# The elastic constant C13, elastic constant C44, density and elastic constant C33 of crystals that contain iron

Here we look at 12 crystals that contain iron. For each one, the table gives the elastic constant C13, elastic constant C44, density and elastic constant C33 as calculated with EAM using LAMMPS.

| crystal | structure | C13 (GPa) | C44 (GPa) | density (g/cm³) | C33 (GPa) |
|---|---|---|---|---|---|
| AlFeCo2 | P4/mmm | 115.56 | 93 | 6.8 | 165.52 |
| Fe8Ni3Cu | P-3m1 | 67.99 | 36 | 8.2 | 258.57 |
| Fe2CoNi | R3m | 69.85 | 41 | 8.4 | 270.17 |
| FeCu3 | P4/mmm | 119.07 | 70 | 8.6 | 149.04 |
| Fe2Co2NiPd | P3m1 | 92.51 | 47 | 9.1 | 282.20 |
| FeNi6Pd | P4/mmm | 136.52 | 103 | 9.3 | 195.99 |
| FeCoPd | P3m1 | 105.99 | 47 | 9.6 | 275.05 |
| FeCoPd | I4mm | 160.43 | 95 | 9.7 | 159.31 |
| FePd | P4/mmm | 156.83 | 85 | 10.3 | 202.19 |
| FePd3 | P4/mmm | 166.28 | 80 | 11.1 | 209.17 |
| Fe2Co2NiPt | P4/mmm | 172.48 | 120 | 11.6 | 225.93 |
| FePt9 | P-6m2 | 193.78 | 46 | 20.5 | 327.17 |

One trend stands out: when the elastic constant C13 is higher, the density is in most cases higher too. Exceptions do occur, such as AlFeCo2 compared with Fe2CoNi. With 115.56 GPa against 69.85 GPa, AlFeCo2 has the higher elastic constant C13, but its density (6.8 g/cm³) is lower than that of Fe2CoNi (8.4 g/cm³). The highest density belongs to FePt9, at 20.5 g/cm³. At the other end sits AlFeCo2, whose density of 6.8 g/cm³ is the lowest in the table.